What follows is a table of minimum optical phonon frequency, band gap and maximum zone-centre phonon frequency without LO shift for 7 crystals that contain copper, computed with PBE in the unnamed plane-wave code. Keep in mind that the mean atomic mass is simply worked out from the formula.

| crystal | structure | min. optical phonon at Γ (cm⁻¹) | band gap (eV) | max. phonon at Γ, no LO shift (cm⁻¹) | mean atomic mass (u) |
|---|---|---|---|---|---|
| GaCuO2 | P3m1 | 58.25 | 0.00 | 545.7 | 41.32 |
| GaCuAsCl | I2_12_12_1 | -38.34 | 0.21 | 290.7 | 60.91 |
| Zn2InCuSe4 | I-42m | 62.49 | 0.18 | 206.5 | 78.13 |
| Cu6PtAs | Fm-3m | 80.59 | 0.00 | 224.8 | 81.41 |
| CuAg3Sn4 | P-3m1 | 46.13 | 0.00 | 188.9 | 107.75 |
| CuAg3I4 | R-3m | -39.15 | 0.27 | 104.1 | 111.84 |
| Cs2ScCuI6 | Fm-3m | -39.94 | 1.47 | 174.6 | 113.57 |

Crystals with a larger band gap mostly have a lower minimum optical phonon frequency, though not in every case. Compare Zn2InCuSe4 with CuAg3Sn4: Zn2InCuSe4 has the larger band gap, 0.18 eV against 0.00 eV, while its minimum optical phonon frequency of 62.49 cm⁻¹ is higher than the 46.13 cm⁻¹ of CuAg3Sn4. Keep in mind that PBE tends to give band gaps smaller than the measured values. In the table above, any negative phonon frequency should be read as an imaginary one. That tells you the structure is not stable as it stands.